This table reports the formation energy, effective electron mass and volume per atom of 8 crystals of three elements, calculated with r2SCAN+rVV10 using VASP. Mean atomic masses were obtained from the formulas and are not outputs of the calculations.

<table>
<tr><th>crystal</th><th>structure</th><th>formation energy (eV/atom)</th><th>mean atomic mass (u)</th><th>electron mass (mₑ)</th><th>volume per atom (Å³)</th></tr>
<tr><td>LiAlBr4</td><td>P-4m2</td><td>-1.300</td><td>58.9</td><td>0.30</td><td>24.71</td></tr>
<tr><td>PdPt3S4</td><td>Fmmm</td><td>-0.554</td><td>102.5</td><td>0.80</td><td>18.53</td></tr>
<tr><td>W2MoTe6</td><td>P3m1</td><td>-0.150</td><td>136.6</td><td>0.79</td><td>26.03</td></tr>
<tr><td>Zr3HfS8</td><td>P-4m2</td><td>-1.641</td><td>59.1</td><td>0.23</td><td>20.48</td></tr>
<tr><td>GeSn3O4</td><td>Cm</td><td>-1.249</td><td>61.6</td><td>0.36</td><td>16.82</td></tr>
<tr><td>Sn2SeS</td><td>Amm2</td><td>-0.487</td><td>87.1</td><td>0.19</td><td>25.23</td></tr>
<tr><td>In2TeSe</td><td>R3m</td><td>-0.526</td><td>109.1</td><td>0.09</td><td>32.58</td></tr>
<tr><td>MoTeSe</td><td>P6_3mc</td><td>-0.503</td><td>100.8</td><td>0.55</td><td>23.05</td></tr>
</table>

- Across the table, the formation energy ranges from -1.641 eV/atom for Zr3HfS8 to -0.150 eV/atom for W2MoTe6.
- There is a general tendency for the formation energy to be higher where the mean atomic mass is higher.
- One deviation concerns PdPt3S4 and Sn2SeS, where the mean atomic mass is higher for PdPt3S4 (102.5 u, compared with 87.1 u for Sn2SeS) but the formation energy of PdPt3S4 (-0.554 eV/atom) is lower than that of Sn2SeS (-0.487 eV/atom).
- Averaged over the 3 entries that contain tellurium, the formation energy is -0.393 eV/atom, whereas the remaining crystals average -1.046 eV/atom.